**Computed net spin moments per atom for crystals that contain oxygen**

Using TPSS as implemented in VASP 6.6.1, we computed the net spin moments per atom of 13 crystals that contain oxygen. The table below summarizes these values. All structures had previously been relaxed with r2SCAN, a different method from the one used for the properties. No calculation is needed for the mean atomic mass, which follows from the formula of each crystal.

```
crystal     structure  net moment per atom (μB)  mean atomic mass (u)
BiFeO3            R3c                     0.000                    63
SrZrVPbO6       F-43m                     0.100                    53
Ca2VO4         I4/mmm                     0.124                    28
LiV2O5           Pnma                     0.125                    24
Ba3Ta2NiO9      P-3m1                     0.135                    65
TiVO4          P2_1/c                     0.167                    27
Hf2NbFeO8        Cmm2                     0.250                    53
CoWPb2O6        Fm-3m                     0.300                    75
Ba2CoWO6        Fm-3m                     0.300                    61
Sr3Ru2O7       I4/mmm                     0.339                    48
Ba2TaFeO6      P4/mmm                     0.423                    61
LuFe2BiO6      P4/mmm                     0.570                    59
CaMgMn3O8          Cm                     0.692                    27
```

Sorting the crystals by net spin moment per atom brings no visible order to their mean atomic mass. The mean net spin moment per atom is 0.129 μB among the 4 crystals that contain vanadium and 0.334 μB among the rest. The net spin moment per atom ranges from 0.000 μB for BiFeO3 up to 0.692 μB for CaMgMn3O8.